The following table holds calculated values of the Poisson's ratio, mean nearest-neighbour distance, maximum atomic spin moment and degree of spin polarisation near the Fermi level for 6 crystals of two elements. The calculations were done with PBEsol in GPAW.

```
crystal	Poisson's ratio	mean nearest-neighbour distance (Å)	max. spin moment of an atom (μB)	degree of spin polarisation (%)
MnTe (zinc blende)	0.358	2.699	4.15	55.9
SrCo2 (cubic Laves)	0.397	2.745	1.43	70.0
ZrCo3 (Cu3Au type)	0.322	2.610	1.01	70.0
CoSn (CsCl type)	0.443	2.687	0.65	62.2
Co3Mo (Cu3Au type)	0.266	2.509	0.21	2.4
HfCu (CsCl type)	0.405	2.771	0.07	1.2
```

Of all crystals listed, CoSn has the highest Poisson's ratio, at 0.443, and Co3Mo the lowest, at 0.266. A tendency can be seen for the Poisson's ratio to be higher where the mean nearest-neighbour distance is larger. An exception is seen with SrCo2 and CoSn: SrCo2 has the larger mean nearest-neighbour distance (2.745 Å against 2.687 Å), yet its Poisson's ratio (0.397) is lower than that of CoSn (0.443).